Elastic constant C33 and volume per atom for a set of crystals of space group I4/mmm

For 12 crystals of space group I4/mmm, elastic constant C33 and volume per atom were calculated with PET-OMat-S using UPET. The results are given below.

| crystal | C33 (GPa) | volume per atom (Å³) |
|---|---|---|
| Mg | 44 | 22.71 |
| Co2Rh2Ru | 294 | 12.84 |
| CuAgSn | 132 | 18.50 |
| Sm2CuS4 | 142 | 20.90 |
| Ag2PdH4 | 108 | 10.69 |
| LaMg2Zn2 | 86 | 23.16 |
| ZrTi2N3 | 469 | 10.61 |
| Ga | 58 | 18.86 |
| Na | 9 | 36.93 |
| Co2Cu | 206 | 11.18 |
| NbW8 | 472 | 16.37 |
| GaRe3 | 264 | 14.94 |

NbW8 has the highest elastic constant C33, at 472 GPa. Na has the lowest, at 9 GPa. The data show a tendency for elastic constant C33 to decrease as volume per atom increases: entries with a larger volume per atom mostly have a lower elastic constant C33. The tendency does not hold for NbW8 compared with Ag2PdH4. With volume per atom values of 16.37 Å³ and 10.69 Å³, their elastic constants C33 are 472 GPa and 108 GPa, so the elastic constant C33 of NbW8 is higher. Ag2PdH4 and ZrTi2N3 have nearly the same volume per atom (10.69 Å³ and 10.61 Å³) but clearly different elastic constants C33 (108 GPa and 469 GPa).